For 9 films with (110) faces, ionisation energy, electron affinity and band gap were calculated with PW91 using GPAW. The results are tabulated below. All structures had been relaxed with PBEsol before these calculations.

```json
[
  {"crystal": "HfTiO4(110)", "crystal structure": "I4_1md", "film": "4.7 Å", "ionisation energy (eV)": 7.9, "electron affinity (eV)": 4.1, "band gap (eV)": 3.76},
  {"crystal": "CdS(110)", "crystal structure": "zinc blende", "film": "10.4 Å", "ionisation energy (eV)": 6.0, "electron affinity (eV)": 4.4, "band gap (eV)": 1.58},
  {"crystal": "BaPbTe2(110)", "crystal structure": "–", "film": "10 Å, Pb at the surface", "ionisation energy (eV)": 5.3, "electron affinity (eV)": 4.5, "band gap (eV)": 0.85},
  {"crystal": "BeTe(110)", "crystal structure": "–", "film": "12 Å, Te at the surface", "ionisation energy (eV)": 5.3, "electron affinity (eV)": 3.6, "band gap (eV)": 1.68},
  {"crystal": "BaCaTe2(110)", "crystal structure": "–", "film": "10 Å, Ca at the surface", "ionisation energy (eV)": 4.7, "electron affinity (eV)": 3.1, "band gap (eV)": 1.57},
  {"crystal": "BaSrTe2(110)", "crystal structure": "–", "film": "10 Å, Sr at the surface", "ionisation energy (eV)": 4.4, "electron affinity (eV)": 2.7, "band gap (eV)": 1.64},
  {"crystal": "Pb2SeS(110)", "crystal structure": "P4/mmm", "film": "6.0 Å", "ionisation energy (eV)": 4.4, "electron affinity (eV)": 3.1, "band gap (eV)": 1.30},
  {"crystal": "ScAlGaN3(110)", "crystal structure": "I4mm", "film": "6.5 Å", "ionisation energy (eV)": 4.3, "electron affinity (eV)": 2.8, "band gap (eV)": 1.49},
  {"crystal": "K3Sb(110)", "crystal structure": "Fm-3m", "film": "11.9 Å", "ionisation energy (eV)": 2.7, "electron affinity (eV)": 2.3, "band gap (eV)": 0.41}
]
```

The electron affinity ranges from 2.3 eV for K3Sb(110) to 4.5 eV for BaPbTe2(110). In most cases, the electron affinity increases as the ionisation energy does. The trend does not hold for HfTiO4(110) and BaPbTe2(110). With 7.9 eV against 5.3 eV, the ionisation energy of HfTiO4(110) is higher, while its electron affinity, 4.1 eV against 4.5 eV, is smaller.